I ran MACE-MPA-0 calculations in MACE 0.3.16 for 16 films that contain arsenic, and the table gives their surface energy and mean nearest-neighbour distance.

| crystal | crystal structure | film | surface energy (J/m²) | mean nearest-neighbour distance (Å) |
|---|---|---|---|---|
| In3SbAsP(11-20) | P3m1 | 6.5 Å | 0.426 | 2.6262 |
| NaSn2As2(11-20) | R-3m | 4.1 Å | 0.387 | 2.6909 |
| Al5SbAs4(100) | I-4m2 | 8.2 Å | 0.596 | 2.4727 |
| Al4SbAs2P(11-20) | R3m | 8.1 Å | 0.578 | 2.4336 |
| ZrAs(11-20) | P6_3/mmc | 7.6 Å | 1.295 | 2.6453 |
| ZnSnAs2(110) | I-42d | 8.3 Å | 0.508 | 2.5201 |
| AlNi2As(010) | Pmc2_1 | 11.1 Å | 0.868 | 2.3583 |
| Cu2As(100) | P4/nmm | 3.8 Å | 0.609 | 2.4618 |
| Ga2AsN(11-20) | P3m1 | 9.0 Å | 0.134 | 2.1216 |
| AlIn2Sb2As(11-20) | P3m1 | 4.4 Å | 0.367 | 2.6294 |
| TaNbAsP(010) | Imm2 | 6.9 Å | 2.170 | 2.5116 |
| Ga2AsP(11-20) | P3m1 | 5.9 Å | 0.571 | 2.3712 |
| AlInSbAs(11-20) | R3m | 5.9 Å | 0.376 | 2.6614 |
| B2SbAs(11-20) | R3m | 7.2 Å | 0.695 | 2.0628 |
| ZnAs(100) | Pbca | 8.6 Å | 0.447 | 2.4580 |
| Al3SbAs2(100) | Imm2 | 10.3 Å | 0.579 | 2.4834 |

At the top of the surface energy range is TaNbAsP(010) with 2.170 J/m², and at the bottom is Ga2AsN(11-20) with 0.134 J/m². There is no clear trend linking the surface energy to the mean nearest-neighbour distance in these results.